### Table of band gaps for crystals of three elements

Values of band gaps for 10 crystals of three elements follow. They were calculated with LDA in Elk. Structures were relaxed beforehand with PBEsol. The formula alone gives the mean atomic mass. It is not a calculated result.

| crystal | band gap (eV) | mean atomic mass (u) |
|---|---|---|
| TaNbC2 (P321) | 0.00 | 74 |
| Ge2SnS3 (P3m1) | 0.19 | 60 |
| ScAlN2 (P4/mmm) | 0.57 | 25 |
| Mg2AsI (R3m) | 0.59 | 63 |
| Mn3InC (Pm-3m) | 0.00 | 58 |
| ZrTiO4 (Cmmm) | 2.07 | 34 |
| GeSn2Pb (P3m1) | 0.00 | 129 |
| TaNbMo2 (Heusler) | 0.00 | 116 |
| LiInCl2 (P4/mmm) | 1.49 | 48 |
| LiScS2 (P-6m2) | 0.88 | 29 |

Where the band gap is larger, the mean atomic mass is mostly lower. The trend does not hold for LiInCl2 and ScAlN2. LiInCl2 has the larger band gap, 1.49 eV against 0.57 eV, but its mean atomic mass is higher, 48 u against 25 u. Another exception: Mg2AsI exceeds Mn3InC in band gap (0.59 eV against 0.00 eV), while its mean atomic mass of 63 u is higher than the 58 u of Mn3InC.